## Calculated mean nearest-neighbour distance and surface energy for films with (110) faces that contain phosphorus

Each row below is one of 13 films with (110) faces that contain phosphorus, with its mean nearest-neighbour distance and surface energy as calculated by MACE 0.3.16 using MACE-MPA-0.

| crystal | crystal structure | film | mean nearest-neighbour distance (Å) | surface energy (J/m²) |
|---|---|---|---|---|
| AgPS3(110) | C2/m | 5.7 Å | 2.12 | 0.033 |
| AlP(110) | zinc blende | 11.6 Å | 2.35 | 0.852 |
| NbP(110) | I4_1md | 8.2 Å | 2.46 | 1.848 |
| La3PTe2(110) | I4/mmm | 6.3 Å | 2.98 | 0.423 |
| LaP(110) | rock salt | 12.7 Å | 2.92 | 1.183 |
| ZnGeP2(110) | I-42d | 5.8 Å | 2.33 | 0.662 |
| CdSnP2(110) | I-42d | 8.3 Å | 2.54 | 0.528 |
| InP(110) | zinc blende | 8.3 Å | 2.53 | 0.556 |
| In2AsP(110) | I-42d | 8.4 Å | 2.57 | 0.506 |
| MgSiP2(110) | I-42d | 16.2 Å | 2.31 | 0.866 |
| Al3PN2(110) | Cmc2_1 | 15.1 Å | 1.97 | 1.196 |
| GaP(110) | zinc blende | 7.8 Å | 2.35 | 0.724 |
| Li4PC2N3(110) | Amm2 | 6.0 Å | 1.59 | 0.242 |

If you sort by mean nearest-neighbour distance, La3PTe2(110) comes out on top with 2.98 Å, while Li4PC2N3(110) sits at the bottom with 1.59 Å. The mean nearest-neighbour distance does not follow the surface energy in any obvious pattern within this set. Although LaP(110) and Al3PN2(110) match closely in surface energy, at 1.183 J/m² and 1.196 J/m², they differ clearly in mean nearest-neighbour distance, at 2.92 Å and 1.97 Å.